# Table: minimum direct gap, lattice parameter a and density, crystals of space group P3m1

The table lists minimum direct gap, lattice parameter a and density for 15 crystals of space group P3m1, all calculated with PBE+D3(BJ) in GPAW 26.7.0.

```json
[
  {"crystal": "ZnBeS2", "minimum direct gap (eV)": 3.23, "a (Å)": 3.594, "density (g/cm³)": 3.4},
  {"crystal": "ZnPb2I6", "minimum direct gap (eV)": 1.80, "a (Å)": 4.313, "density (g/cm³)": 6.1},
  {"crystal": "SrGeCO", "minimum direct gap (eV)": 1.45, "a (Å)": 3.487, "density (g/cm³)": 4.8},
  {"crystal": "CdTe", "minimum direct gap (eV)": 1.21, "a (Å)": 4.566, "density (g/cm³)": 5.1},
  {"crystal": "BiTeI", "minimum direct gap (eV)": 1.14, "a (Å)": 4.338, "density (g/cm³)": 6.9},
  {"crystal": "MgCd2SeS2", "minimum direct gap (eV)": 1.12, "a (Å)": 4.139, "density (g/cm³)": 4.3},
  {"crystal": "W2TeS3", "minimum direct gap (eV)": 1.08, "a (Å)": 3.231, "density (g/cm³)": 8.7},
  {"crystal": "BeCd2SeS2", "minimum direct gap (eV)": 1.00, "a (Å)": 3.909, "density (g/cm³)": 4.7},
  {"crystal": "ZrHfSe3S", "minimum direct gap (eV)": 0.90, "a (Å)": 3.700, "density (g/cm³)": 6.3},
  {"crystal": "ZrSnSe3S", "minimum direct gap (eV)": 0.89, "a (Å)": 3.753, "density (g/cm³)": 5.5},
  {"crystal": "ZrSn2Se5S", "minimum direct gap (eV)": 0.82, "a (Å)": 3.779, "density (g/cm³)": 5.6},
  {"crystal": "Ga6In2Te3Se5", "minimum direct gap (eV)": 0.35, "a (Å)": 3.958, "density (g/cm³)": 5.3},
  {"crystal": "GaInAsP", "minimum direct gap (eV)": 0.31, "a (Å)": 4.083, "density (g/cm³)": 5.0},
  {"crystal": "LiInSe2", "minimum direct gap (eV)": 0.24, "a (Å)": 4.168, "density (g/cm³)": 4.6},
  {"crystal": "In8Te2Se5S", "minimum direct gap (eV)": 0.24, "a (Å)": 4.076, "density (g/cm³)": 5.5}
]
```

Plotted against the lattice parameter a, the minimum direct gap would show no clear pattern for these entries. The 8 crystals that contain sulfur have a mean lattice parameter a of 3.773 Å, the others one of 4.130 Å.